What follows is a table of linear thermal expansion coefficient at 300 K and longitudinal speed of sound for 8 crystals that contain strontium, all of it calculated with r2SCAN in VASP 6.6.1.

| crystal | structure | linear thermal expansion at 300 K (×10⁻⁶/K) | longitudinal speed of sound (km/s) |
|---|---|---|---|
| BaSrNbAlO6 | F-43m | 8 | 7.44 |
| SrSi2 | P4_332 | 11 | 5.68 |
| Sr2CuO3 | Immm | 12 | 5.89 |
| SrCuO2 | P4/mmm | 12 | 6.19 |
| SrS | rock salt | 13 | 5.26 |
| SrAgO2 | P4/mmm | 15 | 5.28 |
| SrH2 | Pnma | 15 | 4.74 |
| SrAuO2 | P4/mmm | 17 | 4.52 |

The linear thermal expansion coefficients at 300 K range from 8 ×10⁻⁶/K for BaSrNbAlO6 up to 17 ×10⁻⁶/K for SrAuO2. I see a general tendency for the longitudinal speed of sound to be lower when the linear thermal expansion coefficient at 300 K is larger. It is a tendency, not a law. The tendency does not hold for SrCuO2 compared with SrSi2. Although the linear thermal expansion coefficient at 300 K of SrCuO2 is larger (12 ×10⁻⁶/K against 11 ×10⁻⁶/K), its longitudinal speed of sound, 6.19 km/s, is higher than the 5.68 km/s of SrSi2. In the series SrCuO2 12 ×10⁻⁶/K, SrAgO2 15 ×10⁻⁶/K, SrAuO2 17 ×10⁻⁶/K, one element is replaced by its heavier neighbour in the same group each time, and the linear thermal expansion coefficient at 300 K goes up each time.